### Computed density of states near the Fermi level, net spin moment per atom and Fermi velocity for crystals that contain nickel

This table collects BLYP results for the density of states near the Fermi level, net spin moment per atom and Fermi velocity of 13 crystals that contain nickel. I performed the calculations with SIESTA. For the crystal structures, I relied on a prior relaxation performed with PBE. I list the mean atomic mass for reference. It follows from the chemical formula rather than from the calculations.

```
crystal             DOS within 0.2 eV of the Fermi level (states/eV per atom)  net moment per atom (μB)  mean Fermi velocity (×10⁵ m/s)  mean atomic mass (u)
Al2CoNi (P4/mmm)                                                         0.51                       0.1                            4.51                  42.9
Fe2CoNi (P4/mmm)                                                         0.98                       1.8                            3.10                  57.3
MnCoNi2 (Pmmm)                                                           0.93                       1.5                            2.67                  57.8
FeNi3 (Cu3Au type)                                                       0.74                       1.2                            3.29                  58.0
FeCo2Ni (I4/mmm)                                                         0.98                       1.6                            3.11                  58.1
Ni3Cu (I4/mmm)                                                           1.25                       0.4                            2.13                  59.9
Ni3Cu (R-3m)                                                             1.39                       0.4                            2.46                  59.9
Ni3Cu (Cmmm)                                                             1.28                       0.4                            2.73                  59.9
CoNi2Mo (F-43m)                                                          1.16                       0.2                            1.89                  68.1
Co2NiAg (I4/mmm)                                                         1.34                       1.0                            2.54                  71.1
Ni2Pd (Immm)                                                             1.68                       0.6                            2.32                  74.6
CoNiPd2 (P4/mmm)                                                         1.58                       0.8                            2.19                  82.6
In2CoNi (P4/mmm)                                                         0.60                       0.2                            4.31                  86.8
```

A higher density of states near the Fermi level mostly goes along with a lower Fermi velocity in this set. An exception: Ni3Cu (R-3m) has a higher density of states near the Fermi level than CoNi2Mo (1.39 states/eV per atom against 1.16 states/eV per atom), yet its Fermi velocity of 2.46 ×10⁵ m/s is higher than the 1.89 ×10⁵ m/s of CoNi2Mo. At the upper end of the Fermi velocity values lies Al2CoNi with 4.51 ×10⁵ m/s. At the lower end lies CoNi2Mo with 1.89 ×10⁵ m/s.